## Net spin moment per atom, mean nearest-neighbour distance and density of crystals that contain barium

The table below lists the net spin moment per atom, mean nearest-neighbour distance and density of 8 crystals that contain barium, calculated with PBEsol in GPAW.

```
crystal     structure  net moment per atom (μB)  mean nearest-neighbour distance (Å)  density (g/cm³)
BaRu2PbO6      P4/nbm                      0.28                                2.110             8.64
Ba2LuRuO6       Fm-3m                      0.29                                2.165             7.68
Ba2TaFeO6      P4/mmm                      0.40                                2.139             7.61
Ba2FeHgO4      P4/mmm                      0.40                                2.231             6.82
Ba2FeTeO6       Fm-3m                      0.42                                2.206             6.78
Ba2MnTeO6       Fm-3m                      0.50                                2.163             6.71
BaY2CoO5         Immm                      0.25                                2.195             6.32
Ba2CuMoSe6       I4/m                      0.13                                2.641             5.94
```

- The highest density in the table belonged to BaRu2PbO6, at 8.64 g/cm³, and the lowest to Ba2CuMoSe6, at 5.94 g/cm³.
- A larger mean nearest-neighbour distance mostly went together with a lower density.
- Against the tendency, Ba2FeHgO4 shows a larger mean nearest-neighbour distance than Ba2MnTeO6 (2.231 Å vs. 2.163 Å), while its density is higher (6.82 g/cm³ vs. 6.71 g/cm³).

Calculations of this kind did not show whether all of these crystals could be synthesised, and some were known only as hypothetical structures.